Each row gives density of states near the Fermi level and substitution energy for one of 12 point defects in crystals that contain aluminium. The values come from r2SCAN calculations in VASP.

| crystal | crystal structure | defect | DOS within 0.4 eV of the Fermi level (states/eV per atom) | substitution energy (eV) |
|---|---|---|---|---|
| V2AlC | P6_3/mmc | Mo-doped, cell of 32 atoms | 0.53 | 0.73 |
| TiAl6Mo | P4/mmm | Hg-doped, cell of 32 atoms | 0.30 | 1.34 |
| AlB2 | P6/mmm | Cd-doped, cell of 24 atoms | 0.13 | 2.56 |
| AlFe3 | Fm-3m | Hg-doped, cell of 32 atoms | 0.75 | 2.31 |
| TiAl6W | C2/m | Zr-doped, cell of 48 atoms | 0.25 | 0.00 |
| ZrHf2Al | Pmm2 | Sc-doped, cell of 32 atoms | 0.88 | 0.06 |
| ThAl2 | cubic Laves | Ge-doped, cell of 24 atoms | 0.72 | 0.03 |
| Mn2Al | I4/mmm | Co-doped, cell of 27 atoms | 0.82 | 0.03 |
| Al3Cu2 | P-3m1 | Pt-doped, cell of 30 atoms | 0.24 | -2.40 |
| Hf3TiAl2C2 | P3m1 | Nb-doped, cell of 32 atoms | 0.31 | 0.12 |
| Al2CoAg | P4/mmm | Pb-doped, cell of 32 atoms | 0.24 | 2.59 |
| TiNbAl5Cu | P4/mmm | Ta-doped, cell of 32 atoms | 0.64 | 0.35 |

In this table the substitution energy and the density of states near the Fermi level show no clear relation.